The values of band gap and volume per atom in this table are calculated, not measured. They come from PBEsol runs in the unnamed plane-wave code for 8 crystals that contain iodine.

```
crystal              band gap (eV)  volume per atom (Å³)
CsI (rock salt)               3.91                  55.7
CsI (CsCl type)               3.85                  45.6
CsI (Pm)                      3.75                  47.6
NaI (NiAs type)               3.51                  32.8
PbI2 (2H-MoS2 type)           1.39                  37.9
Cs2TlAsI6 (Fm-3m)             0.60                  43.7
AgI2 (P-4m2)                  0.00                  34.0
MgI (P4/nmm)                  0.00                  33.4
```

NaI and MgI are close in volume per atom: 32.8 Å³ and 33.4 Å³. In band gap they are far apart: 3.51 eV and 0.00 eV. Crystals with a larger volume per atom mostly have a larger band gap as well. The tendency has exceptions.

Compare Cs2TlAsI6 with NaI. The volume per atom of Cs2TlAsI6 is larger, at 43.7 Å³ versus 32.8 Å³. Its band gap, at 0.60 eV versus 3.51 eV, is smaller all the same. The mean band gap is 3.03 eV for the 4 crystals that contain caesium. It is 1.22 eV for the remaining ones.